# Crystals that contain aluminium compared by minimum direct gap, effective hole mass and density

Each row of the table belongs to one of 6 crystals that contain aluminium and shows its minimum direct gap, effective hole mass and density, as VASP 6.6.1 calculates them with PBEsol.

| crystal | structure | minimum direct gap (eV) | hole mass (mₑ) | density (g/cm³) |
|---|---|---|---|---|
| YScAlN3 | C2/m | 0.39 | 0.4 | 4.85 |
| AlGa2InP4 | Pm | 1.46 | 0.2 | 3.92 |
| Al3As2P | P6_3mc | 1.78 | 0.3 | 3.28 |
| YAl2InN4 | Cm | 1.93 | 1.6 | 4.85 |
| YScAl2O6 | Fm-3m | 1.74 | 0.7 | 4.86 |
| Al4Sb3As | P-43m | 0.86 | 0.2 | 4.12 |

Of all entries, YScAl2O6 has the highest density, at 4.86 g/cm³, and Al3As2P the lowest density, at 3.28 g/cm³. When we move to crystals whose effective hole mass is larger, the density mostly becomes higher too. Compare Al3As2P with Al4Sb3As: the effective hole mass is 0.3 mₑ for Al3As2P and 0.2 mₑ for Al4Sb3As, while the density is 3.28 g/cm³ and 4.12 g/cm³. So the crystal with the larger effective hole mass here has the lower density. Splitting the table, we find a mean density of 4.85 g/cm³ for the 3 crystals that contain yttrium and of 3.77 g/cm³ for all others.